# Lithium interstitials: calculated defect formation energy and maximum shift of a host atom

Calculated values of the defect formation energy and maximum shift of a host atom for 11 lithium interstitials are summarized below. The calculations used PBEsol as implemented in VASP.

```json
[
  {"crystal": "Si2Ge3SnN8", "crystal structure": "Imm2", "defect": "Li interstitial, cell of 29 atoms", "defect formation energy (eV)": 2.748, "max. shift of a host atom (Å)": 0.264},
  {"crystal": "HfSi5N8", "crystal structure": "I-4", "defect": "Li interstitial, cell of 29 atoms", "defect formation energy (eV)": 2.632, "max. shift of a host atom (Å)": 0.341},
  {"crystal": "YScInN3", "crystal structure": "P3m1", "defect": "Li interstitial, cell of 25 atoms", "defect formation energy (eV)": 2.438, "max. shift of a host atom (Å)": 0.247},
  {"crystal": "SiC", "crystal structure": "P6_3mc", "defect": "Li interstitial, cell of 33 atoms", "defect formation energy (eV)": 2.318, "max. shift of a host atom (Å)": 0.072},
  {"crystal": "AlN", "crystal structure": "zinc blende", "defect": "Li interstitial, cell of 33 atoms", "defect formation energy (eV)": 2.147, "max. shift of a host atom (Å)": 0.100},
  {"crystal": "YAl2N3", "crystal structure": "Cmc2_1", "defect": "Li interstitial, cell of 37 atoms", "defect formation energy (eV)": 1.901, "max. shift of a host atom (Å)": 0.201},
  {"crystal": "B", "crystal structure": "R-3m", "defect": "Li interstitial, cell of 49 atoms", "defect formation energy (eV)": 0.561, "max. shift of a host atom (Å)": 0.075},
  {"crystal": "GaInN2", "crystal structure": "P3m1", "defect": "Li interstitial, +1% biaxial strain in the (0001) plane, cell of 37 atoms", "defect formation energy (eV)": 0.423, "max. shift of a host atom (Å)": 0.109},
  {"crystal": "NiAs2", "crystal structure": "C2/c", "defect": "Li interstitial, cell of 31 atoms", "defect formation energy (eV)": -0.336, "max. shift of a host atom (Å)": 0.820},
  {"crystal": "TiO2", "crystal structure": "P2_1/c", "defect": "Li interstitial, cell of 25 atoms", "defect formation energy (eV)": -0.394, "max. shift of a host atom (Å)": 0.192},
  {"crystal": "InBiH6", "crystal structure": "P4/mmm", "defect": "Li interstitial, cell of 33 atoms", "defect formation energy (eV)": -1.031, "max. shift of a host atom (Å)": 0.815}
]
```

Within this table, the maximum shift of a host atom and the defect formation energy show no clear relation.

All defects considered here are neutral. Their energies refer to atoms exchanged with the pure elements.